For 9 crystals of three elements, the mean nearest-neighbour distance, formation energy and minimum direct gap were computed with PBE, using Quantum ESPRESSO. The results are given in the table. The mean atomic mass in the table is not a result of the calculations. It follows directly from the formula.

| crystal | structure | mean atomic mass (u) | mean nearest-neighbour distance (Å) | formation energy (eV/atom) | minimum direct gap (eV) |
|---|---|---|---|---|---|
| KNaO | half-Heusler | 26.0 | 2.644 | -1.031 | 1.931 |
| LiBeBi | P6_3/mmc | 75.0 | 2.690 | 0.022 | 1.308 |
| Ga4AsP3 | P-43m | 55.8 | 2.404 | -0.403 | 1.161 |
| In2BP3 | I-4m2 | 55.6 | 2.329 | 0.051 | 0.283 |
| HfSi3O8 | P-4 | 32.6 | 1.652 | -2.868 | 4.961 |
| RbBiSe2 | R-3m | 113.1 | 3.118 | -0.789 | 1.451 |
| Pb4Se3S | Pm-3m | 137.2 | 3.084 | -0.551 | 0.328 |
| Ca3PbF8 | Cmmm | 40.0 | 2.402 | -3.528 | 5.131 |
| Na2WO4 | spinel | 42.0 | 1.984 | -2.150 | 4.994 |

Crystals with a higher formation energy mostly have a smaller minimum direct gap, though this is a tendency and not a strict rule. The trend does not hold for LiBeBi and Pb4Se3S. The formation energy is 0.022 eV/atom for LiBeBi and -0.551 eV/atom for Pb4Se3S, while the minimum direct gap is 1.308 eV and 0.328 eV respectively, so the minimum direct gap of LiBeBi is larger. Looking at the formation energy column, the largest value is 0.051 eV/atom for In2BP3 and the smallest is -3.528 eV/atom for Ca3PbF8.